# Crystals of space group P6_3mc: volume per atom and maximum atomic spin moment

For 10 crystals of space group P6_3mc, PBE calculations in VASP 6.6.1 yield the volume per atom and maximum atomic spin moment shown in the table. Unlike the other columns, the mean atomic mass follows from the formula rather than from the calculations.

```
crystal,mean atomic mass (u),volume per atom (Å³),max. spin moment of an atom (μB)
VBi6P4,130,30.11,0.0
VGaNi4,59,12.01,1.0
La4NiS6O,69,21.91,1.2
Nb2Co9Mo,68,12.30,1.6
VInCu4,70,14.17,2.3
Nb2CrCo9,64,12.19,2.6
Li2Fe3TeO8,31,10.84,3.7
MnZnCu4,62,13.24,3.8
LiFeO2,24,9.39,3.8
Li2MnMo3O8,35,10.87,4.3
```

Crystals with a larger maximum atomic spin moment mostly have a lower mean atomic mass. Compare VInCu4 and VGaNi4. The maximum atomic spin moment of VInCu4 is larger, 2.3 μB against 1.0 μB, yet its mean atomic mass of 70 u is higher than the 59 u of VGaNi4. The 3 crystals that contain lithium have a mean maximum atomic spin moment of 3.9 μB, the others 1.8 μB. PBE usually gives volumes slightly larger than measured ones, and so densities slightly too low.